# Basal-plane lattice thermal conductivity at 300 K and density across a set of crystals that contain copper

Using PET-OMat-S+D3(BJ) in UPET, basal-plane lattice thermal conductivity at 300 K and density were calculated for 12 crystals that contain copper, and the table gives the results. Unlike the other columns, the mean atomic mass comes from the formula, not from the calculations.

\begin{tabular}{lrrrr}
\hline
crystal & structure & mean atomic mass (u) & basal-plane lattice thermal conductivity at 300 K (W/(m K)) & density (g/cm³) \\
\hline
CuInS2 & P-4m2 & 60.6 & 11 & 4.81 \\
CdCu2GeTe4 & I-42m & 102.8 & 3 & 6.06 \\
ScCuS2 & P3m1 & 43.2 & 6 & 4.08 \\
MgCu2GeTe4 & I-42m & 91.8 & 4 & 5.48 \\
CuPN2 & I-42d & 30.6 & 11 & 5.36 \\
Cu2HgGeTe4 & I-42m & 113.8 & 2 & 6.70 \\
ZnCu2GeTe4 & I-42m & 96.9 & 8 & 6.02 \\
CuInS2 & P3m1 & 60.6 & 6 & 4.81 \\
CuInS2 & I-42d & 60.6 & 8 & 4.82 \\
AlCuO2 & R-3m & 30.6 & 51 & 5.12 \\
GaCuO2 & R-3m & 41.3 & 16 & 6.18 \\
BaCu2S2 & I4/mmm & 65.7 & 2 & 5.91 \\
\hline
\end{tabular}

Crystals with a higher mean atomic mass mostly have a lower basal-plane lattice thermal conductivity at 300 K, though not without exceptions. Against the trend, the basal-plane lattice thermal conductivity at 300 K of CuInS2 (P-4m2) (11 W/(m K)) is higher than that of ScCuS2 (6 W/(m K)), even though the mean atomic mass of CuInS2 (P-4m2) is higher, 60.6 u against 43.2 u.